### Calculated distance to the site's neighbours and substitution energy for copper-doped crystals

For 8 copper-doped crystals we calculated the distance to the site's neighbours and substitution energy with PET-OMat-S in UPET 0.3.1, and the table collects those values.

| crystal | crystal structure | defect | mean distance to neighbours (Å) | substitution energy (eV) |
|---|---|---|---|---|
| MgZnO2 | P4/mmm | Cu-doped, cell of 32 atoms | 2.17 | 5.05 |
| Sr3CrN3 | P6_3/m | Cu-doped, cell of 28 atoms | 2.06 | 2.77 |
| MgGeAs2 | I-42d | Cu-doped, cell of 40 atoms | 2.37 | 1.65 |
| Mg2Ge | antifluorite | Cu-doped, cell of 48 atoms | 2.75 | 0.87 |
| Cr3Rh | Pm-3n | Cu-doped, cell of 32 atoms | 2.55 | 0.85 |
| CdHg2Te3 | C2 | Cu-doped, cell of 24 atoms | 2.54 | 0.60 |
| Li3Ga2 | R-3m | Cu-doped, cell of 35 atoms | 2.83 | 0.49 |
| Ag | P6_3/mmc | Cu-doped, cell of 36 atoms | 2.89 | 0.36 |

For substitution energy, the two ends are Cu-doped MgZnO2 at 5.05 eV and Cu-doped Ag at 0.36 eV. Now compare substitution energy with distance to the site's neighbours: crystals with a higher substitution energy mostly have a smaller distance to the site's neighbours. If you compare Cu-doped Mg2Ge with Cu-doped CdHg2Te3, it goes against the trend. Cu-doped Mg2Ge has the higher substitution energy (0.87 eV against 0.60 eV), and still its distance to the site's neighbours (2.75 Å) is larger than that of Cu-doped CdHg2Te3 (2.54 Å). So the defects are taken as neutral, and each energy refers to atoms being exchanged with the pure elements.